### Films with (010) faces, calculated surface energy and work function

For 14 films with (010) faces, surface energy and work function were calculated with PBE using VASP 6.6.1. The results are listed below.

```
crystal       crystal structure    film  surface energy (J/m²)  work function (eV)
NbW2Mo(010)                Imm2   4.5 Å                  2.834                 4.5
ZrHfN2(010)                C2/m   6.5 Å                  2.688                 3.3
Sc3InN4(010)               C2/m   4.9 Å                  2.521                 3.9
W3MoSi8(010)               Cmmm   3.9 Å                  2.356                 4.5
WSiGe(010)                 Fmm2  20.9 Å                  1.888                 4.4
CoPdAs(010)                Pnma   5.5 Å                  1.323                 4.6
CoCuAg(010)              P2_1/m   5.4 Å                  1.227                 4.3
KLaAl8(010)                C2/m   4.4 Å                  0.832                 3.6
CsYAg8(010)                C2/m   7.1 Å                  0.510                 3.7
In2Cu(010)                 C2/m   5.3 Å                  0.455                 4.0
TiCrO4(010)                Cmmm  13.0 Å                  0.375                 6.0
InSb(010)                  Pmmn   9.0 Å                  0.292                 4.4
Sn5Sb(010)                   Cm  12.1 Å                  0.286                 4.1
GaAlSb2(010)                 Cm   5.5 Å                  0.160                 4.4
```

Across these crystals, work function and surface energy vary without a clear connection. The largest work function in the table belongs to TiCrO4(010) at 6.0 eV, the smallest to ZrHfN2(010) at 3.3 eV.